Point defects in crystals that contain oxygen and their calculated change in volume per atom and gap between filled and empty levels

Listed here are 13 point defects in crystals that contain oxygen with their change in volume per atom and gap between filled and empty levels, calculated at the PBEsol level using the unnamed plane-wave code.

```
crystal	crystal structure	defect	change in volume (%)	gap between filled and empty levels (eV)
Ca3SiO	Imma	25% S	8.8	0.500
In2Si2O7	C2/m	25% Nb	6.6	0.000
BiVO4	I4_1/a	6.25% S	6.2	1.608
Sr3Al2O6	I4/mmm	P-doped, cell of 44 atoms	4.2	0.468
SnO2	P4_2/mnm	Ta-doped, cell of 24 atoms	1.0	0.000
Li2TaNbO6	R3	Hf-doped, cell of 40 atoms	1.0	0.000
TiO2	I4/m	Nb-doped, cell of 36 atoms	0.9	0.000
Ga2O3	R-3c	4.17% N	0.5	0.528
HfTiO4	P2_1/m	N-doped, cell of 48 atoms	0.3	0.774
ScV2AgO7	C2	Mo-doped, cell of 33 atoms	0.2	0.000
KNbO3	R3m	Ta-doped, cell of 45 atoms	-0.2	2.150
NbBiO4	Pnna	Ge-doped, cell of 48 atoms	-0.4	0.597
SrTiO3	I4/mcm	Lu-doped, cell of 40 atoms	-1.1	0.000
```

In this table, the change in volume per atom and the gap between filled and empty levels show no clear relation to each other.